# Computed elastic constant C12, maximum zone-centre phonon frequency without LO shift and Young's modulus across crystals of space group P4/mmm that contain oxygen

For 8 crystals of space group P4/mmm that contain oxygen, elastic constant C12, maximum zone-centre phonon frequency without LO shift and Young's modulus were computed with UPET at the PET-OMat-S level and are collected below. The formula alone determines the mean atomic mass listed in the table.

| crystal | mean atomic mass (u) | C12 (GPa) | max. phonon at Γ, no LO shift (cm⁻¹) | Young's modulus (GPa) |
|---|---|---|---|---|
| SnPbSeO2 | 87 | 94 | 531 | 116 |
| PrMnSO2 | 52 | 125 | 491 | 142 |
| Re2MoO9 | 51 | 45 | 747 | 315 |
| La2NiGeO6 | 51 | 88 | 689 | 210 |
| Sr2HfMnO6 | 50 | 72 | 700 | 233 |
| LaAl2BiO6 | 50 | 128 | 676 | 300 |
| La2AlGaO6 | 47 | 119 | 665 | 274 |
| La2MnAlO6 | 46 | 112 | 679 | 211 |

Among all entries, Re2MoO9 has the highest maximum zone-centre phonon frequency without LO shift at 747 cm⁻¹, while PrMnSO2 has the lowest at 491 cm⁻¹. Where the elastic constant C12 is higher, the maximum zone-centre phonon frequency without LO shift is usually lower. This does not hold for LaAl2BiO6 and SnPbSeO2: LaAl2BiO6 has the higher elastic constant C12 (128 GPa against 94 GPa), but its maximum zone-centre phonon frequency without LO shift is higher (676 cm⁻¹ against 531 cm⁻¹).